## Films with (110) faces: ionisation energy and electron affinity from calculation

SIESTA calculations at the PBE+D3(BJ) level supplied the ionisation energy and electron affinity of the 6 films with (110) faces collected here. Before these calculations, the crystal structures were relaxed with PBE.

```
crystal         crystal structure    film  ionisation energy (eV)  electron affinity (eV)
Ga2O3(110)                   C2/m  12.0 Å                    6.77                    4.97
CsRbSnBr6(110)              F-43m   7.9 Å                    6.36                    4.69
LiPN2(110)                  I-42d   6.4 Å                    5.93                    2.96
InCuSe2(110)                I-42d   4.2 Å                    5.21                    3.85
InAs(110)             zinc blende  10.9 Å                    4.81                    4.14
Mg3ZnO4(110)               P4/mmm   6.4 Å                    4.81                    2.30
```

Sorting the table by electron affinity reveals a broad trend: crystals with a larger electron affinity mostly have a higher ionisation energy too. The rule does not hold for every pair. InAs(110) has a larger electron affinity than LiPN2(110) (4.14 eV against 2.96 eV), yet a lower ionisation energy (4.81 eV against 5.93 eV).